Each of the 8 crystals of three elements below is given with its band gap, density, mean nearest-neighbour distance and density of states near the Fermi level. These were calculated with r2SCAN+D3(BJ) in the unnamed plane-wave code.

<table>
<tr><th>crystal</th><th>structure</th><th>band gap (eV)</th><th>density (g/cm³)</th><th>mean nearest-neighbour distance (Å)</th><th>DOS within 0.2 eV of the Fermi level (states/eV per atom)</th></tr>
<tr><td>CuSn3O4</td><td>Pmm2</td><td>0.000</td><td>5.9</td><td>2.0504</td><td>0.207</td></tr>
<tr><td>ZnSnN2</td><td>P-6m2</td><td>0.000</td><td>6.1</td><td>1.9782</td><td>0.230</td></tr>
<tr><td>TaMoSe4</td><td>P-6m2</td><td>0.000</td><td>7.7</td><td>2.5586</td><td>0.393</td></tr>
<tr><td>K3Au3Bi2</td><td>P-6m2</td><td>0.000</td><td>8.1</td><td>3.0142</td><td>0.286</td></tr>
<tr><td>TaTeS</td><td>R3m</td><td>0.000</td><td>8.1</td><td>2.5762</td><td>0.851</td></tr>
<tr><td>In4CuAg</td><td>I422</td><td>0.000</td><td>8.5</td><td>2.8115</td><td>0.359</td></tr>
<tr><td>Ga2CdPb2</td><td>Cmmm</td><td>0.000</td><td>8.8</td><td>2.8759</td><td>0.454</td></tr>
<tr><td>InCuPd2</td><td>P-6m2</td><td>0.000</td><td>10.4</td><td>2.6206</td><td>0.369</td></tr>
</table>

K3Au3Bi2 has the largest mean nearest-neighbour distance in the table, 3.0142 Å. ZnSnN2 has the smallest mean nearest-neighbour distance, 1.9782 Å. Where the mean nearest-neighbour distance is larger, the density is mostly higher as well. An exception is K3Au3Bi2. It has a larger mean nearest-neighbour distance than InCuPd2 (3.0142 Å and 2.6206 Å), yet a lower density (8.1 g/cm³ and 10.4 g/cm³).